The table below lists the density, volume per atom and elastic constant C13 of 15 crystals that contain hafnium, all calculated with MACE-MPA-0 in MACE.

| crystal | structure | density (g/cm³) | volume per atom (Å³) | C13 (GPa) |
|---|---|---|---|---|
| Hf2Ta3N5 | R-3m | 14.383 | 11.2 | 277.48 |
| Hf4TaC5 | I4/mmm | 12.967 | 12.2 | 145.44 |
| Hf2VRh | P4/mmm | 11.981 | 17.7 | 95.33 |
| Hf2Ta3V2C7 | R3m | 11.776 | 10.9 | 195.87 |
| HfTaSi2 | P4/mmm | 9.731 | 17.7 | 22.31 |
| Zr2HfCN2 | P3m1 | 9.038 | 12.3 | 163.90 |
| ZrHfPb2O6 | R3m | 8.640 | 15.0 | 78.02 |
| La4Hf3O12 | R-3 | 8.137 | 13.8 | 92.24 |
| HfTi3Nb2N6 | P3m1 | 7.888 | 10.4 | 215.34 |
| HfIn2CdO6 | P-6m2 | 7.065 | 14.5 | 49.77 |
| Zr2HfSe6 | I4/mmm | 6.503 | 23.7 | 61.93 |
| HfSn3Se8 | I-42m | 6.170 | 26.2 | 38.16 |
| HfCdB2O6 | R-3 | 6.048 | 11.2 | 78.13 |
| ZrHfTiSiO8 | I-4m2 | 5.505 | 11.9 | 140.05 |
| Zr2HfSnS8 | I-4 | 4.854 | 21.0 | 62.30 |

Of all entries, HfTaSi2 has the lowest elastic constant C13 at 22.31 GPa, whereas Hf2Ta3N5 reaches 277.48 GPa, the highest elastic constant C13 listed. In most cases, a larger volume per atom goes together with a lower elastic constant C13. One deviation concerns Zr2HfCN2 and HfCdB2O6, where the volume per atom is larger for Zr2HfCN2 (12.3 Å³, compared with 11.2 Å³ for HfCdB2O6) but the elastic constant C13 of Zr2HfCN2 (163.90 GPa) is higher than that of HfCdB2O6 (78.13 GPa).